# Calculated formation energy, Grüneisen parameter and linear thermal expansion coefficient at 300 K for crystals of space group F-43m that contain tin

Listed here are 10 crystals of space group F-43m that contain tin with their formation energy, Grüneisen parameter and linear thermal expansion coefficient at 300 K, as calculated with PBEsol in VASP.

| crystal | formation energy (eV/atom) | Grüneisen parameter at 300 K | linear thermal expansion at 300 K (×10⁻⁶/K) |
|---|---|---|---|
| MgCuPdSn | -0.4023 | 2.896 | 21.59 |
| MgAgPdSn | -0.4222 | 2.811 | 21.06 |
| Na2AuSn | -0.2675 | 2.379 | 35.15 |
| LiAgPtSn | -0.4442 | 2.183 | 15.09 |
| Na2AgSn | -0.1361 | 2.030 | 34.58 |
| LiMgPdSn | -0.6170 | 1.879 | 17.27 |
| LiMgRhSn | -0.5445 | 1.765 | 14.28 |
| Li2AuSn | -0.5615 | 1.756 | 20.25 |
| Li2AgSn | -0.4050 | 1.591 | 21.78 |
| Li2CuSn | -0.3497 | 1.550 | 21.75 |

Where one crystal has a higher formation energy than another, its linear thermal expansion coefficient at 300 K is usually larger too. LiAgPtSn has a higher formation energy than Li2AuSn (-0.4442 eV/atom against -0.5615 eV/atom), yet its linear thermal expansion coefficient at 300 K is smaller: 15.09 ×10⁻⁶/K against 20.25 ×10⁻⁶/K. In the series Li2CuSn -0.3497 eV/atom, Li2AgSn -0.4050 eV/atom, Li2AuSn -0.5615 eV/atom a single element is replaced by the next one down its group each time, and each replacement lowers the formation energy.